The effective hole mass and effective electron mass of 10 crystals that contain selenium are listed in the table below. All values were calculated with PW91 in GPAW 26.7.0. The geometries used here had been obtained beforehand by relaxation with PBEsol.

\begin{tabular}{lrrr}
\hline
crystal & structure & hole mass (mₑ) & electron mass (mₑ) \\
\hline
Zn2Cd2Se3S & Fmm2 & 0.22 & 0.092 \\
Mg2Zn2Te3Se & R3m & 0.30 & 0.123 \\
Zn2Cd2SeS3 & Fmm2 & 0.30 & 0.128 \\
BeCd3Se2S2 & P3m1 & 0.35 & 0.132 \\
Hg3PbTe2Se2 & Cm & 0.68 & 0.138 \\
Zn4SeS3 & P-43m & 0.33 & 0.159 \\
Zn3PbTe2Se2 & Cm & 0.58 & 0.190 \\
Mg3PbTe2Se2 & Cm & 0.69 & 0.261 \\
GeSe2 & I-42d & 0.40 & 0.561 \\
HfTiSe2S2 & C2 & 0.93 & 1.307 \\
\hline
\end{tabular}

The largest effective electron mass in the table is found for HfTiSe2S2 (1.307 mₑ), and the smallest effective electron mass for Zn2Cd2Se3S (0.092 mₑ). Crystals with a larger effective electron mass tend to have a larger effective hole mass as well. An exception to this tendency is provided by GeSe2 and Hg3PbTe2Se2: GeSe2 has the larger effective electron mass of the two (0.561 mₑ against 0.138 mₑ), yet its effective hole mass (0.40 mₑ) is smaller than that of Hg3PbTe2Se2 (0.68 mₑ). For the remaining crystals the mean effective electron mass is 0.480 mₑ, whereas for the 5 crystals that contain zinc it is 0.138 mₑ.